Listed here are 11 sheets that contain cadmium with their layer spacing, mean nearest-neighbour distance and band gap. The values were calculated with PBE+D3(BJ), using GPAW 26.7.0.

| crystal | form | layer spacing (Å) | mean nearest-neighbour distance (Å) | band gap (eV) |
|---|---|---|---|---|
| CdPbI4 | 2 layers | 6.910 | 3.060 | 2.16 |
| CdGeI4 | 3 layers | 6.885 | 3.000 | 1.88 |
| CdI2 | 2 layers | 6.861 | 2.999 | 2.33 |
| Cd2I3Cl | 2 layers | 6.796 | 2.872 | 2.09 |
| CdGeI6 | 4 layers | 6.832 | 2.811 | 0.00 |
| CdCl2 | 4 layers | 5.874 | 2.649 | 3.62 |
| Cd2AsBr | 4 layers | 7.131 | 2.638 | 0.00 |
| CdHgPCl | 3 layers | 7.032 | 2.546 | 0.00 |
| CdSnS2 | 3 layers | 7.566 | 2.543 | 0.00 |
| ZnCdCl4 | 2 layers | 5.886 | 2.509 | 3.92 |
| HfCdCl6 | 2 layers | 5.933 | 2.490 | 3.68 |

There is a general tendency for the layer spacing to be smaller in crystals with a larger band gap. One exception is CdPbI4: its band gap of 2.16 eV is larger than the 0.00 eV of CdGeI6, but its layer spacing, 6.910 Å, is larger than that of CdGeI6, 6.832 Å. Among the entries, 5 crystals contain chlorine. Their mean band gap is 2.66 eV, while that of the others is 1.06 eV.